**Computed density and minimum direct gap of selected crystals of space group Cmmm**

For 10 crystals of space group Cmmm, the table lists density and minimum direct gap as calculated at the PBEsol level in GPAW.

| crystal | density (g/cm³) | minimum direct gap (eV) |
|---|---|---|
| Si2GeSnO8 | 5.58 | 2.49 |
| ZrHfS4 | 4.92 | 0.25 |
| Ti3SiO8 | 4.25 | 1.56 |
| MgPt3O6 | 10.55 | 0.35 |
| SnPb3Te4 | 7.95 | 0.21 |
| Ca3ZnF8 | 3.20 | 5.57 |
| TlAsI4 | 5.38 | 0.47 |
| LaSc2F9 | 2.88 | 6.16 |
| Ba3ZrTi2O9 | 6.19 | 2.17 |
| Mg3ZnO4 | 4.44 | 3.36 |

I see a general tendency for the density to decrease as the minimum direct gap increases. Ba3ZrTi2O9 and ZrHfS4 go against this: Ba3ZrTi2O9 has the larger minimum direct gap of the two (2.17 eV against 0.25 eV), yet its density is higher (6.19 g/cm³ against 4.92 g/cm³). Of all entries, LaSc2F9 shows the largest minimum direct gap (6.16 eV) and SnPb3Te4 the smallest (0.21 eV).